# Calculated density and mean nearest-neighbour distance of crystals of space group P4/mmm

For 12 crystals of space group P4/mmm we tabulate the density and mean nearest-neighbour distance. These are computed results, obtained with PBE using SIESTA. The column of mean atomic masses needs no calculation, since it comes straight from the formula.

| crystal | mean atomic mass (u) | density (g/cm³) | mean nearest-neighbour distance (Å) |
|---|---|---|---|
| K2HBr | 40 | 2.002 | 3.207 |
| K2AlF5 | 25 | 2.491 | 2.084 |
| Sc3AlN4 | 27 | 4.152 | 2.139 |
| Sr3ZrTi2O9 | 40 | 5.018 | 2.146 |
| CaMgHf2P4 | 68 | 5.825 | 2.675 |
| SrRuO3 | 47 | 6.300 | 2.142 |
| LaZnO2 | 59 | 6.930 | 2.194 |
| Ti3Pd5 | 84 | 8.958 | 2.680 |
| BaSrBi6 | 185 | 9.095 | 3.599 |
| HfSnPb2O6 | 81 | 9.335 | 2.244 |
| TiTaCo6 | 73 | 10.288 | 2.537 |
| NiTc | 78 | 10.290 | 2.571 |

Of the crystals listed, BaSrBi6 has the largest mean nearest-neighbour distance (3.599 Å) and K2AlF5 the smallest (2.084 Å). There is a tendency, rather than a strict rule, for a larger mean nearest-neighbour distance to accompany a higher mean atomic mass. One case running against this is K2HBr, whose mean nearest-neighbour distance (3.207 Å) exceeds that of HfSnPb2O6 (2.244 Å) while its mean atomic mass (40 u) is lower than that of HfSnPb2O6 (81 u).

As a rule, PBE yields slightly larger volumes than measurement, and correspondingly slightly lower densities.